**Table of longitudinal speed of sound and Young's modulus for crystals that contain gallium**

The table lists 19 crystals that contain gallium together with their longitudinal speed of sound and Young's modulus. All values were calculated with SevenNet-l3i5+D3(BJ) in SevenNet.

<table>
<tr><th>crystal</th><th>structure</th><th>longitudinal speed of sound (km/s)</th><th>Young's modulus (GPa)</th></tr>
<tr><td>GaIn4Sb5</td><td>I-4</td><td>3.242</td><td>34.85</td></tr>
<tr><td>Li2Ga2Se3S</td><td>C2</td><td>3.939</td><td>43.20</td></tr>
<tr><td>Sc2AlGaSe6</td><td>Cm</td><td>4.018</td><td>52.48</td></tr>
<tr><td>GaInS3</td><td>R32</td><td>4.953</td><td>58.17</td></tr>
<tr><td>GaIn5As6</td><td>Cm</td><td>3.947</td><td>58.82</td></tr>
<tr><td>CaLiGaAs2</td><td>P3m1</td><td>4.257</td><td>59.15</td></tr>
<tr><td>Li2AlGaGe2</td><td>R3m</td><td>5.247</td><td>80.55</td></tr>
<tr><td>Sr3TaGa3Si2O14</td><td>P321</td><td>5.641</td><td>118.47</td></tr>
<tr><td>GaInCu2O4</td><td>P-3m1</td><td>5.750</td><td>120.64</td></tr>
<tr><td>GaIn4N5</td><td>I-4</td><td>5.616</td><td>141.73</td></tr>
<tr><td>YAl2Ga2InN6</td><td>C2</td><td>6.755</td><td>154.19</td></tr>
<tr><td>GaIn4BN6</td><td>P3</td><td>5.894</td><td>162.35</td></tr>
<tr><td>AlGaCu2O4</td><td>P2/m</td><td>6.590</td><td>166.58</td></tr>
<tr><td>AlGaBi2O6</td><td>R3</td><td>5.043</td><td>174.89</td></tr>
<tr><td>Sc2GaInO6</td><td>R3</td><td>7.159</td><td>184.85</td></tr>
<tr><td>Y2Al3GaIn2O12</td><td>R3</td><td>7.037</td><td>196.43</td></tr>
<tr><td>MgZnAlGa3O8</td><td>R3m</td><td>7.315</td><td>200.93</td></tr>
<tr><td>AlGaIn2O6</td><td>P-6m2</td><td>6.763</td><td>202.76</td></tr>
<tr><td>Al2GaB3N6</td><td>Cm</td><td>8.504</td><td>213.00</td></tr>
</table>

The highest Young's modulus in the table belongs to Al2GaB3N6, at 213.00 GPa. The lowest belongs to GaIn4Sb5, at 34.85 GPa. There is a general trend between the longitudinal speed of sound and the Young's modulus. It is not strict, but a higher longitudinal speed of sound mostly means a higher Young's modulus. GaInCu2O4 and AlGaBi2O6 run against this tendency. Although GaInCu2O4 has the higher longitudinal speed of sound (5.750 km/s, compared with 5.043 km/s for AlGaBi2O6), its Young's modulus of 120.64 GPa is lower than the 174.89 GPa of AlGaBi2O6. The mean Young's modulus depends on the group. It is 60.97 GPa for the 3 crystals that contain lithium. It is 140.07 GPa for those that do not.